Listed below are 6 crystals of space group P-4m2 that contain sulfur with their minimum optical phonon frequency, band gap, lattice parameter a and density, each worked out in CP2K with LDA.

```
crystal,min. optical phonon at Γ (cm⁻¹),band gap (eV),a (Å),density (g/cm³)
Pb2SO,-106,0.000,4.522,8.93
Hg2TeS,18,0.000,4.357,7.99
Cd2TeS,41,0.359,4.339,5.56
TiSiS4,43,0.538,3.391,2.75
SiSnS4,47,1.061,3.494,3.50
SiGeS4,49,1.081,3.374,3.15
```

The minimum optical phonon frequency ranges from -106 cm⁻¹ for Pb2SO up to 49 cm⁻¹ for SiGeS4. If you sort the crystals by minimum optical phonon frequency, the band gap generally climbs along with it, if not at every single step. On average, the minimum optical phonon frequency is 46 cm⁻¹ for the 3 crystals that contain silicon and -16 cm⁻¹ for the rest. In this table a negative phonon frequency stands for an imaginary one, which means the structure is not stable in this form.